This report covers 9 crystals of space group P3_121. Their density and volume per atom were obtained from PBEsol calculations carried out with the unnamed plane-wave code. We list the mean atomic mass as well, but it is fixed by the formula and not computed in these runs.

| crystal | mean atomic mass (u) | density (g/cm³) | volume per atom (Å³) |
|---|---|---|---|
| Cs | 133 | 1.9 | 115.66 |
| CuCl | 49 | 4.0 | 20.48 |
| IrGe4 | 97 | 9.3 | 17.29 |
| Te | 128 | 6.6 | 32.03 |
| S | 32 | 2.2 | 23.93 |
| Cl | 35 | 1.9 | 31.37 |
| Cu | 64 | 9.3 | 11.38 |
| HgO | 108 | 10.9 | 16.49 |
| Mg | 24 | 1.8 | 22.46 |

The density and the volume per atom broadly run against each other here. Where the density is higher, the volume per atom is mostly smaller. Compare Te with Mg. Although Te has a higher density (6.6 g/cm³ versus 1.8 g/cm³), its volume per atom is larger (32.03 Å³ versus 22.46 Å³). The atoms of Te are heavier on average than those of Mg (128 u against 24 u). That is enough to make Te denser, even though each atom takes up more room. The highest density belongs to HgO (10.9 g/cm³), the lowest density to Mg (1.8 g/cm³).